Using VASP at the AM05 level, we have calculated the band gap and mean nearest-neighbour distance of 11 crystals of space group R-3, and the table below sets them side by side. We should add that the mean atomic mass does not come from the calculations, since it is fixed by the chemical formula alone.

| crystal | band gap (eV) | mean atomic mass (u) | mean nearest-neighbour distance (Å) |
|---|---|---|---|
| C | 3.30 | 12.0 | 1.4950 |
| AlInB2O6 | 4.08 | 25.9 | 1.5162 |
| Al2O3 | 5.92 | 20.4 | 1.8552 |
| Ga2O3 | 2.76 | 37.5 | 1.9193 |
| Ir3RuO8 | 0.00 | 67.1 | 1.9805 |
| La2MnCoO6 | 0.00 | 48.8 | 2.0197 |
| CaLa2MnO6 | 1.72 | 46.9 | 2.0322 |
| CaSnBi2O6 | 2.81 | 67.3 | 2.1583 |
| Ba2TaBiO6 | 2.49 | 76.1 | 2.1679 |
| Si | 0.00 | 28.1 | 2.3554 |
| Ge | 0.00 | 72.6 | 2.4759 |

In the table, Ge has the largest mean nearest-neighbour distance and C the smallest, with values of 2.4759 Å and 1.4950 Å respectively. On the whole, crystals with a larger mean nearest-neighbour distance also tend to have a higher mean atomic mass, although the trend is not without exceptions. Si is one case that doesn't fit. Its mean nearest-neighbour distance of 2.3554 Å is larger than the 1.9805 Å of Ir3RuO8. Its mean atomic mass of 28.1 u is lower than the 67.1 u of Ir3RuO8. Calculations of this type leave open whether all the crystals listed can be made, and some of them have so far existed only on paper.